## Band gaps of crystals of space group Imma

This file covers 6 crystals of space group Imma. Their band gaps are results of calculations with vdW-DF-cx in SIESTA, not measured values. Before the present calculations, each structure was relaxed with PBE. The column of mean atomic mass is computed from composition, not from the calculations.

\begin{tabular}{lrr}
\hline
crystal & mean atomic mass (u) & band gap (eV) \\
\hline
AlInCdO4 & 45.46 & 1.3 \\
SrRuO3 & 47.34 & 0.0 \\
SrSnO3 & 50.87 & 1.5 \\
SrZrO3 & 45.37 & 3.5 \\
SrPbO3 & 68.56 & 0.4 \\
SrHfO3 & 62.82 & 3.9 \\
\hline
\end{tabular}

Of the crystals listed, SrHfO3 has the largest band gap (3.9 eV) and SrRuO3 the smallest (0.0 eV). The values of the mean atomic mass and of the band gap appear unrelated across these crystals. Although their mean atomic mass is almost equal, 45.46 u for AlInCdO4 and 45.37 u for SrZrO3, the band gap differs markedly: 1.3 eV against 3.5 eV.